## Computed band gaps across crystals of 5 elements

We report the band gaps of 6 crystals of 5 elements, calculated at the PBE level with SIESTA. Structural relaxation was done separately, with LDA. Unlike the other columns, the mean atomic mass follows from the composition. With PBE, calculated band gaps tend to come out smaller than measured values.

```
crystal                band gap (eV)  mean atomic mass (u)
ZrHf4TiSi2O16 (P-4m2)          4.099                 48.55
NaZrNbPbO6 (F-43m)             2.479                 51.03
NaLiTaVO6 (R3)                 2.233                 35.78
Ba6Na2BiAsO12 (R-3)            2.046                 61.17
Cr2Ag6BrClO8 (P4mm)            0.852                 55.25
Sr6MgCdIr2O12 (R32)            0.000                 56.31
```

As a general tendency, the band gap is smaller in crystals whose mean atomic mass is higher. The trend does not hold for ZrHf4TiSi2O16 and NaLiTaVO6. Although ZrHf4TiSi2O16 has the higher mean atomic mass (48.55 u versus 35.78 u), its band gap of 4.099 eV is larger than the 2.233 eV of NaLiTaVO6. In this set, the band gap spans 0.000 eV (Sr6MgCdIr2O12) to 4.099 eV (ZrHf4TiSi2O16).